This table collects the band gaps of 9 crystals of space group P-1. The values come from PBE+D3(BJ) calculations carried out in the unnamed code. The mean atomic mass follows directly from each formula and is not a calculated quantity.

```
crystal  mean atomic mass (u)  band gap (eV)
BH12C4N                     5            5.4
ZrS2                       52            0.5
H5C3                        5            4.6
N                          14            7.0
HgC4F6                     33            3.6
F                          19            3.2
Al                         27            0.0
S                          32            0.0
BH8C2N                      5            5.4
```

For the 3 entries that contain nitrogen, the mean band gap comes to 5.9 eV. For the rest it is 2.0 eV. Where the band gap is larger, the mean atomic mass is mostly lower. Compare N and H5C3. The band gap is larger for N (7.0 eV) than for H5C3 (4.6 eV), while the mean atomic mass is higher for N (14 u) than for H5C3 (5 u).